**Maximum shift of a host atom and defect formation energy for point defects in crystals that contain yttrium**

The table below lists the maximum shift of a host atom and defect formation energy of 9 point defects in crystals that contain yttrium, calculated with MACE-MPA-0 in MACE 0.3.16.

```
crystal   crystal structure                               defect  max. shift of a host atom (Å)  defect formation energy (eV)
TbYGa4               P6/mmm   Y-on-Tb antisite, cell of 24 atoms                            0.0                           0.0
Th3Y             Cu3Au type         Th vacancy, cell of 31 atoms                            0.0                           1.9
YCoIrSi2              I-4m2     H interstitial, cell of 26 atoms                            0.1                           0.1
YAlIn2O6                 R3     H interstitial, cell of 41 atoms                            0.2                           0.4
LaYHf2O7               Imma  Hf-on-La antisite, cell of 44 atoms                            0.3                           1.4
YIr2            cubic Laves   Ir-on-Y antisite, cell of 24 atoms                            0.3                           5.0
YScInN3                P3m1     N interstitial, cell of 25 atoms                            0.7                           2.6
YNbGe2O8                I-4    Nb interstitial, cell of 25 atoms                            2.4                           2.1
Y3TlP4                Pm-3m          Y vacancy, cell of 31 atoms                            3.2                           5.5
```

As a rule, though not without exceptions, a higher defect formation energy goes together with a larger maximum shift of a host atom in this table. Compare the Th vacancy in Th3Y with the H interstitial in YAlIn2O6. The defect formation energy is 1.9 eV for the Th vacancy in Th3Y and 0.4 eV for the H interstitial in YAlIn2O6, so it is higher for the Th vacancy in Th3Y, yet the maximum shift of a host atom of the Th vacancy in Th3Y, 0.0 Å, is smaller than the 0.2 Å of the H interstitial in YAlIn2O6. For the defects, which are neutral, the energies are referenced to the pure elements as the source and sink of atoms.